## Crystals that contain indium: transverse speed of sound, entropy at 298 K and minimum direct gap

Using PBEsol in Quantum ESPRESSO 7.5, I worked out the transverse speed of sound, entropy at 298 K and minimum direct gap for 6 crystals that contain indium, and these calculated values make up the table below.

<table>
<tr><th>crystal</th><th>structure</th><th>transverse speed of sound (km/s)</th><th>entropy at 298 K (J/(K·mol of atoms))</th><th>minimum direct gap (eV)</th></tr>
<tr><td>ScInSi2O7</td><td>C2</td><td>4.0</td><td>16</td><td>3.65</td></tr>
<tr><td>AlInP2</td><td>R3m</td><td>3.2</td><td>26</td><td>1.52</td></tr>
<tr><td>AlIn2P3</td><td>I-4m2</td><td>3.0</td><td>29</td><td>1.25</td></tr>
<tr><td>In2CdSe4</td><td>I-4</td><td>1.7</td><td>42</td><td>0.83</td></tr>
<tr><td>InI</td><td>Cmcm</td><td>1.4</td><td>58</td><td>0.94</td></tr>
<tr><td>InBr</td><td>Cmcm</td><td>1.3</td><td>56</td><td>0.95</td></tr>
</table>

Of the crystals in the table, ScInSi2O7 has the highest transverse speed of sound (4.0 km/s) and InBr has the lowest transverse speed of sound (1.3 km/s). On the whole, crystals with a higher entropy at 298 K have a lower transverse speed of sound, although the pattern is not perfect. One exception concerns InI and InBr. The entropy at 298 K is higher for InI (58 J/(K·mol of atoms)) than for InBr (56 J/(K·mol of atoms)), while the transverse speed of sound of InI, at 1.4 km/s, is higher than that of InBr, at 1.3 km/s.